The table lists the formation energy, net spin moment per atom and volume per atom of 10 crystals that contain cobalt, calculated with rVV10 in VASP.

<table>
<tr><th>crystal</th><th>formation energy (eV/atom)</th><th>net moment per atom (μB)</th><th>volume per atom (Å³)</th></tr>
<tr><td>CoCuH4O4 (P-1)</td><td>-0.89</td><td>0.40</td><td>8.220</td></tr>
<tr><td>FeCoNi2B2 (Fmm2)</td><td>-0.19</td><td>0.49</td><td>8.918</td></tr>
<tr><td>MnCoNi2B2 (Fmm2)</td><td>-0.21</td><td>0.45</td><td>8.973</td></tr>
<tr><td>CoRu11 (Pmm2)</td><td>0.03</td><td>0.06</td><td>13.872</td></tr>
<tr><td>Nb3Co3Si2Ge (P-6)</td><td>-0.50</td><td>0.16</td><td>13.963</td></tr>
<tr><td>CoSBr (Pmmn)</td><td>-0.58</td><td>0.02</td><td>20.080</td></tr>
<tr><td>CrCoCuS4 (P222)</td><td>-0.51</td><td>0.28</td><td>20.095</td></tr>
<tr><td>ZnCoSe2 (P-4m2)</td><td>-0.19</td><td>0.00</td><td>21.879</td></tr>
<tr><td>TiCoCl6 (R3)</td><td>-1.36</td><td>0.38</td><td>22.516</td></tr>
<tr><td>CdCoSe2 (P-4m2)</td><td>-0.01</td><td>0.73</td><td>24.429</td></tr>
</table>

The formation energy spans from -1.36 eV/atom for TiCoCl6 to 0.03 eV/atom for CoRu11. The net spin moment per atom and the formation energy show no clear relation in this set.